Calculated with G0W0@PBE in VASP, the band gaps of 9 crystals that contain zinc are collected in the table below. All geometries come from an earlier relaxation with r2SCAN. The column for mean atomic mass follows from each formula and is not an output of the calculations.

| crystal | mean atomic mass (u) | band gap (eV) |
|---|---|---|
| CaZnC2O6 (R-3) | 23 | 6.858 |
| KZnCO3F (P-6m2) | 26 | 3.603 |
| ZnCdC2O6 (R-3) | 30 | 5.462 |
| KZnF3 (cubic perovskite) | 32 | 7.577 |
| MgZn3O4 (P3m1) | 36 | 2.648 |
| ZnGeO3 (R3c) | 37 | 3.622 |
| ZnS (P6_3mc) | 49 | 3.290 |
| ZnCdSn2O6 (R3) | 51 | 2.594 |
| ZnHgSeS (P3m1) | 94 | 0.798 |

Mean atomic mass and band gap tend to move in opposite directions here, with some exceptions. One exception: KZnF3 has the higher mean atomic mass (32 u against 26 u for KZnCO3F), yet its band gap (7.577 eV) is larger than that of KZnCO3F (3.603 eV).

For the 3 entries that contain carbon, the mean band gap comes to 5.308 eV. For the rest it is 3.421 eV. At the top of the band gap range sits KZnF3 with 7.577 eV. At the bottom is ZnHgSeS with 0.798 eV.